For each of 6 films with (001) faces, the workflow calculated the electron affinity, minimum direct gap and ionisation energy with vdW-DF-C09, using SIESTA 5.4.2. The results are collected in the following table. Before these calculations, the crystal structures had been relaxed with a different method, PBEsol.

<table>
<tr><th>crystal</th><th>crystal structure</th><th>film</th><th>electron affinity (eV)</th><th>minimum direct gap (eV)</th><th>ionisation energy (eV)</th></tr>
<tr><td>HfO2(001)</td><td>Pbca</td><td>10.1 Å</td><td>3.9</td><td>3.4</td><td>7.187</td></tr>
<tr><td>SiGeO4(001)</td><td>P2_1</td><td>14.1 Å</td><td>5.1</td><td>2.9</td><td>7.974</td></tr>
<tr><td>Mg2ZnO3(001)</td><td>C2/m</td><td>17.0 Å</td><td>3.3</td><td>2.6</td><td>5.523</td></tr>
<tr><td>SrZnO2(001)</td><td>Pnma</td><td>5.6 Å</td><td>2.6</td><td>2.6</td><td>5.160</td></tr>
<tr><td>Si(001)</td><td>C2/m</td><td>4.7 Å, H-capped</td><td>3.5</td><td>2.0</td><td>5.289</td></tr>
<tr><td>TiO2(001)</td><td>I4_1/amd</td><td>12.0 Å</td><td>4.7</td><td>1.8</td><td>6.072</td></tr>
</table>

As a broad tendency, the crystals with a larger electron affinity are also the ones with a higher ionisation energy, though not in every case. One exception is Si(001) compared with Mg2ZnO3(001). Although the electron affinity of Si(001) is larger, at 3.5 eV against 3.3 eV, its ionisation energy of 5.289 eV is lower than the 5.523 eV of Mg2ZnO3(001). Looking at the electron affinity column, SiGeO4(001) stands at the top with 5.1 eV, whereas SrZnO2(001), at 2.6 eV, has the smallest electron affinity of the table.